# Computed lattice parameter b and shear modulus of crystals of space group I2_12_12_1 that contain phosphorus

The table summarizes the lattice parameter b and shear modulus computed for 6 crystals of space group I2_12_12_1 that contain phosphorus, using the PET-OMAD-S method as implemented in UPET.

```
crystal  b (Å)  shear modulus (GPa)
MgGeAsP   5.91                 26.8
MgSiAsP   5.87                 26.0
ZnPbAsP   5.82                 21.6
CdSiAsP   5.81                 33.5
AlGaAsP   5.56                 39.8
ZnSiAsP   5.49                 47.1
```

The upper end of the lattice parameter b range is occupied by MgGeAsP (5.91 Å) and the lower end by ZnSiAsP (5.49 Å). A broad inverse correlation between lattice parameter b and shear modulus is observed, with a larger lattice parameter b mostly going together with a lower shear modulus.

An exception is provided by MgGeAsP and ZnPbAsP: MgGeAsP has the larger lattice parameter b (5.91 Å against 5.82 Å), yet its shear modulus is higher (26.8 GPa against 21.6 GPa). A close match in lattice parameter b between ZnPbAsP (5.82 Å) and CdSiAsP (5.81 Å) is not reflected in the shear modulus, which amounts to 21.6 GPa and 33.5 GPa, respectively.